### Mean nearest-neighbour distance and transverse speed of sound of crystals that contain thorium

We report the mean nearest-neighbour distance and transverse speed of sound of 8 crystals that contain thorium, calculated at the r2SCAN level with VASP.

```
crystal             mean nearest-neighbour distance (Å)  transverse speed of sound (km/s)
ThLaRu6B4 (P6/mmm)                                 2.35                             3.150
ThRu3B2 (P6/mmm)                                   2.36                             3.098
ThC (rock salt)                                    2.68                             2.729
ThAl (Cmcm)                                        2.91                             2.246
ThSc (P4/mmm)                                      3.40                             1.931
ThAs (CsCl type)                                   3.16                             1.852
ThAg2 (P6/mmm)                                     2.97                             1.849
ThLaAg4 (P6/mmm)                                   2.97                             1.590
```

At the two ends of the transverse speed of sound range sit ThLaRu6B4, with 3.150 km/s, and ThLaAg4, with 1.590 km/s. As a general tendency, the transverse speed of sound is lower in crystals whose mean nearest-neighbour distance is larger. ThSc and ThLaAg4 go against this trend: ThSc has the larger mean nearest-neighbour distance of the two (3.40 Å against 2.97 Å), yet its transverse speed of sound is higher (1.931 km/s against 1.590 km/s).